**Table: change in volume per atom and gap between filled and empty levels for lead-doped crystals**

I calculated the change in volume per atom and gap between filled and empty levels of 6 lead-doped crystals with HISS in the unnamed code. The results are in the table.

```
crystal,crystal structure,defect,change in volume (%),gap between filled and empty levels (eV)
HgS,zinc blende,"Pb-doped, cell of 32 atoms",2.0,1.07
Cu2ZnSnSe4,I-42m,"Pb-doped, cell of 40 atoms",0.4,0.94
CdSiP2,I-42d,"Pb-doped, cell of 40 atoms",1.5,0.85
ZnTe,wurtzite,"Pb-doped, cell of 36 atoms",3.0,1.84
ZnS,P6_3mc,"Pb-doped, cell of 32 atoms",3.9,2.38
ZnSnAs2,I-42d,"Pb-doped, cell of 32 atoms",0.6,0.95
```

There is a tendency for the gap between filled and empty levels to be larger in crystals whose change in volume per atom is larger. Not every pair follows the tendency. Pb-doped CdSiP2 has a larger change in volume per atom than Pb-doped Cu2ZnSnSe4 (1.5 % against 0.4 %), yet its gap between filled and empty levels of 0.85 eV is smaller than the 0.94 eV of Pb-doped Cu2ZnSnSe4. The change in volume per atom ranges from 0.4 % for Pb-doped Cu2ZnSnSe4 to 3.9 % for Pb-doped ZnS.